The table lists the elastic constant C44, maximum zone-centre phonon frequency without LO shift, bulk modulus and elastic constant C11 of 12 crystals that contain tungsten. All values were calculated with PET-OMat-S in UPET.

| crystal | structure | C44 (GPa) | max. phonon at Γ, no LO shift (cm⁻¹) | bulk modulus (GPa) | C11 (GPa) |
|---|---|---|---|---|---|
| Ta2W3CN4 | P3m1 | 153.1 | 698.71 | 347.30 | 616.9 |
| Zr2WMo3N6 | P3m1 | 238.1 | 833.66 | 293.40 | 469.0 |
| Zr3WN4 | Pm-3m | 73.4 | 498.68 | 262.57 | 513.0 |
| TiWN | P3m1 | 92.2 | 562.73 | 237.41 | 408.5 |
| TaAlW2Mo4 | R-3m | 75.4 | 307.74 | 230.34 | 355.7 |
| TcWO6 | P4/mmm | 72.4 | 934.53 | 210.75 | 362.0 |
| NbAlWC | P-3m1 | 122.4 | 637.82 | 181.52 | 304.0 |
| KNbCdWO6 | F-43m | 51.9 | 753.12 | 170.56 | 303.8 |
| TiCu2W | P4/mmm | 100.0 | 236.43 | 167.64 | 227.9 |
| TiAl3Co3W | P-4m2 | 83.5 | 393.24 | 154.54 | 175.3 |
| CrWO6 | P4/mmm | 57.5 | 692.15 | 141.20 | 441.5 |
| Li2TiWO6 | R3 | 15.3 | 783.20 | 85.19 | 220.3 |

At the top of the range in elastic constant C11 stands Ta2W3CN4, with 616.9 GPa. At the bottom stands TiAl3Co3W, with 175.3 GPa. Most crystals with a higher elastic constant C11 also have a higher bulk modulus. The rule is not strict. Compare CrWO6 with NbAlWC. The elastic constant C11 is higher for CrWO6 (441.5 GPa) than for NbAlWC (304.0 GPa). Still, the bulk modulus of CrWO6 is lower, at 141.20 GPa against 181.52 GPa. The elastic constant C11 averages 501.9 GPa over the 4 crystals that contain nitrogen. Over the rest it averages 298.8 GPa.